**Crystals of space group Pmmm, calculated Fermi velocity, density, density of states near the Fermi level and volume per atom**

Fermi velocity, density, density of states near the Fermi level and volume per atom were calculated for 11 crystals of space group Pmmm with PBE in CP2K 2026.2 and are collected below. Expect densities slightly below measured values, since PBE usually gives slightly larger volumes.

\begin{tabular}{lrrrr}
\hline
crystal & mean Fermi velocity (×10⁵ m/s) & density (g/cm³) & DOS within 0.2 eV of the Fermi level (states/eV per atom) & volume per atom (Å³) \\
\hline
TiTaAl2 & 4.148 & 7.13 & 0.629 & 16.466 \\
CoRuWMo & 5.019 & 13.08 & 0.862 & 13.961 \\
TiTaW2 & 4.603 & 14.99 & 1.212 & 16.515 \\
AlCuAg & 9.165 & 5.95 & 0.353 & 18.460 \\
TiTaRe2 & 5.900 & 15.85 & 0.507 & 15.743 \\
AlCuIr & 7.909 & 9.42 & 0.370 & 16.609 \\
AlNiCu & 6.118 & 5.68 & 0.438 & 14.547 \\
TaVSi2 & 5.339 & 8.29 & 0.591 & 14.432 \\
TiTaNb2 & 3.969 & 9.61 & 1.680 & 17.918 \\
InCuAgPt & 7.017 & 11.99 & 0.398 & 16.671 \\
AlCoCu & 4.482 & 5.78 & 0.623 & 14.324 \\
\hline
\end{tabular}

Range of density of states near the Fermi level: from 0.353 states/eV per atom for AlCuAg to 1.680 states/eV per atom for TiTaNb2. Crystals with a higher density of states near the Fermi level mostly have a lower Fermi velocity. Exception: CoRuWMo has the higher density of states near the Fermi level (0.862 states/eV per atom vs 0.623 states/eV per atom for AlCoCu), but its Fermi velocity is higher (5.019 ×10⁵ m/s vs 4.482 ×10⁵ m/s). The 4 crystals that contain titanium average 1.007 states/eV per atom in density of states near the Fermi level. The others average 0.519 states/eV per atom.